Values of volume per atom, density and band gap for a set of crystals that contain oxygen

We look at 7 crystals that contain oxygen in this table. The columns hold the volume per atom, density and band gap. Every value was calculated with GPAW 26.7.0 using PBEsol.

```
crystal               volume per atom (Å³)  density (g/cm³)  band gap (eV)
TaO2 (I4_1/amd)                       11.7           10.102          0.000
ZnCd2O3 (C2/m)                        13.1            7.146          0.000
InAg5AsO6 (P312)                      13.2            7.992          0.000
Ag2Ge2O3 (R-3m)                       14.3            6.796          0.532
Sr4Cu4Se2SOF4 (I4mm)                  16.3            5.654          0.757
Ge6O (P-31m)                          16.9            6.338          0.000
Cs2CdSeSO6 (R3m)                      17.9            4.933          3.327
```

A rough rule holds in this set. A higher density tends to come with a smaller volume per atom. Treat it as a tendency only. Here is a case that breaks the rule. InAg5AsO6 has a density of 7.992 g/cm³, ZnCd2O3 one of 7.146 g/cm³. So the density is higher for InAg5AsO6. Its volume per atom is 13.2 Å³, though, and that is larger than 13.1 Å³ for ZnCd2O3. Why is InAg5AsO6 the denser one? Not because its atoms are packed closer. Its volume per atom is in fact larger. Its atoms are simply heavier, with a mean mass of 63.5 u against 56.4 u for ZnCd2O3. Start with the extremes. TaO2 has the highest density in the table, at 10.102 g/cm³. Cs2CdSeSO6 has the lowest, at 4.933 g/cm³.